The 11 point defects in crystals that contain nitrogen in the following table are characterised by their substitution energy, change in volume per atom and distance to the site's neighbours, each value being the result of a calculation with SevenNet-l3i5 in SevenNet 0.13.0.

| crystal | crystal structure | defect | substitution energy (eV) | change in volume (%) | mean distance to neighbours (Å) |
|---|---|---|---|---|---|
| GaN | Cmc2_1 | Al-doped, +1.2% biaxial strain in the (11-20) plane, cell of 32 atoms | -1.93 | -0.33 | 1.909 |
| Ga2InN3 | P3m1 | Mn-doped, cell of 36 atoms | 1.18 | 0.25 | 2.041 |
| NbMoN2 | P-3m1 | W-doped, cell of 32 atoms | -1.27 | 0.57 | 2.082 |
| AlIn3N4 | P-43m | Fe-doped, cell of 32 atoms | 3.81 | 0.75 | 1.980 |
| Si5GeN8 | I-4 | O-doped, cell of 28 atoms | -0.90 | 0.90 | 1.899 |
| Al5GaN6 | R3 | Mg-doped, cell of 48 atoms | 2.64 | 1.07 | 2.052 |
| Zr6CN3 | R3 | B-doped, cell of 30 atoms | 2.26 | 1.34 | 2.400 |
| Si3N4 | P6_3/m | Li-doped, cell of 42 atoms | 6.78 | 1.58 | 1.947 |
| Hf5C2N3 | R-3m | S-doped, cell of 30 atoms | -0.22 | 2.01 | 2.445 |
| ScN | rock salt | S-doped, cell of 32 atoms | 0.79 | 3.30 | 2.431 |
| In3As2N | P3m1 | O-doped, cell of 24 atoms | -3.09 | 4.94 | 2.561 |

A tendency can be seen between the two properties, in that a larger distance to the site's neighbours usually comes with a larger change in volume per atom. A departure from this tendency is seen for W-doped NbMoN2 and Li-doped Si3N4. Of the two, W-doped NbMoN2 has the larger distance to the site's neighbours, 2.082 Å compared with 1.947 Å, whereas its change in volume per atom, 0.57 %, is smaller than the 1.58 % of Li-doped Si3N4. The largest distance to the site's neighbours in the table belongs to O-doped In3As2N and the smallest to O-doped Si5GeN8, the two values being 2.561 Å and 1.899 Å.

All defects are taken to be neutral, with energies given for the exchange of atoms with the pure elements.